Band gap and electron affinity of films with (11-20) faces that contain selenium

The table below lists the band gap and electron affinity of 14 films with (11-20) faces that contain selenium, calculated with r2SCAN in the unnamed code.

| crystal | crystal structure | film | band gap (eV) | electron affinity (eV) |
|---|---|---|---|---|
| Be4CdSe2S3(11-20) | R3m | 3.6 Å | 3.626 | 2.988 |
| Mg2Zn2SeS3(11-20) | P3m1 | 5.9 Å | 3.180 | 2.975 |
| Zn2BeSe2S(11-20) | P3m1 | 9.5 Å | 2.812 | 3.220 |
| ZnSe(11-20) | wurtzite | 6.1 Å | 2.807 | 3.371 |
| Zn2Cd2SeS3(11-20) | R3m | 4.0 Å | 2.672 | 3.539 |
| Zn2BeTeSe2(11-20) | P3m1 | 6.0 Å | 2.239 | 3.655 |
| Zn4CdTeSe4(11-20) | R3m | 6.1 Å | 2.214 | 3.595 |
| Pb5Te2Se2S(11-20) | R3m | 4.4 Å | 1.774 | 3.211 |
| Sc2SeC(11-20) | R3m | 11.4 Å | 1.327 | 2.217 |
| Cd2Hg2Te3Se(11-20) | R3m | 6.9 Å | 1.261 | 4.117 |
| GaCdSbSe(11-20) | R3m | 6.5 Å | 1.168 | 4.183 |
| CdSe(11-20) | NiAs type | 10.2 Å | 1.109 | 4.744 |
| SnPbSe2(11-20) | R-3m | 17.3 Å | 0.784 | 3.732 |
| GeSn4Te4Se(11-20) | R3m | 6.5 Å | 0.663 | 4.136 |

Electron affinity and band gap run roughly against each other: the crystals with a larger electron affinity mostly have a smaller band gap. An exception is found for ZnSe(11-20) and Sc2SeC(11-20): ZnSe(11-20) has the larger electron affinity of the two (3.371 eV against 2.217 eV), yet its band gap is larger (2.807 eV against 1.327 eV). The 5 crystals that contain sulfur have a mean electron affinity of 3.187 eV. For the remaining crystals it is 3.750 eV. The largest electron affinity in the table is found for CdSe(11-20) (4.744 eV), and the smallest electron affinity for Sc2SeC(11-20) (2.217 eV).